### Calculated density of states near the Fermi level and distance to the site's neighbours of point defects in crystals that contain sulfur

Below are the density of states near the Fermi level and distance to the site's neighbours of 6 point defects in crystals that contain sulfur. They come from r2SCAN+SOC calculations in the unnamed plane-wave code.

\begin{tabular}{lrrrr}
\hline
crystal & crystal structure & defect & DOS within 0.4 eV of the Fermi level (states/eV per atom) & mean distance to neighbours (Å) \\
\hline
PaSO & half-Heusler & P-doped, cell of 24 atoms & 1.07 & 2.64 \\
TiS & NiAs type & 4.17\% Se & 0.61 & 2.55 \\
NbS & NiAs type & Sb-doped, cell of 48 atoms & 0.61 & 2.66 \\
ScS & rock salt & Se-doped, cell of 32 atoms & 0.54 & 2.72 \\
HfTaNb2S8 & – & Te-doped, sheet, cell of 36 atoms & 0.37 & 2.80 \\
Ir3S8 & R-3 & Se-doped, cell of 33 atoms & 0.24 & 2.42 \\
\hline
\end{tabular}

P-doped PaSO has the highest density of states near the Fermi level, 1.07 states/eV per atom. Se-doped Ir3S8 has the lowest density of states near the Fermi level, 0.24 states/eV per atom. The distance to the site's neighbours does not follow the density of states near the Fermi level in any clear way here.